For 8 crystals of space group P-4m2 that contain oxygen, the volume per atom, density and band gap given below were calculated with PBE using VASP. Mean atomic masses derive from the formulas, not from the calculations.

| crystal | volume per atom (Å³) | mean atomic mass (u) | density (g/cm³) | band gap (eV) |
|---|---|---|---|---|
| Mg5ZnO6 | 14.9 | 23.6 | 2.628 | 2.421 |
| ScNbO4 | 10.8 | 33.6 | 5.149 | 1.890 |
| KNa3Ta2Nb2O12 | 12.7 | 42.4 | 5.535 | 1.880 |
| ZnSnO2 | 15.8 | 54.0 | 5.674 | 0.000 |
| YNbO4 | 11.7 | 41.0 | 5.806 | 1.694 |
| LaNbO4 | 12.8 | 49.3 | 6.380 | 1.376 |
| HfTi2WO8 | 12.6 | 48.8 | 6.434 | 0.000 |
| Mn3SnO | 14.6 | 59.9 | 6.819 | 0.000 |

The series ScNbO4 1.890 eV, YNbO4 1.694 eV, LaNbO4 1.376 eV, differing by one element down a group, shows a band gap falling at every step. Mean atomic mass and band gap tend to move in opposite directions, a higher mean atomic mass mostly going with a smaller band gap. KNa3Ta2Nb2O12 departs from this: its mean atomic mass is higher than that of YNbO4 (42.4 u against 41.0 u), yet its band gap is larger (1.880 eV against 1.694 eV). The mean atomic mass of LaNbO4 (49.3 u) is close to that of HfTi2WO8 (48.8 u), while the band gap is 1.376 eV and 0.000 eV respectively. The 4 crystals that contain niobium have a mean band gap of 1.710 eV, the others one of 0.605 eV.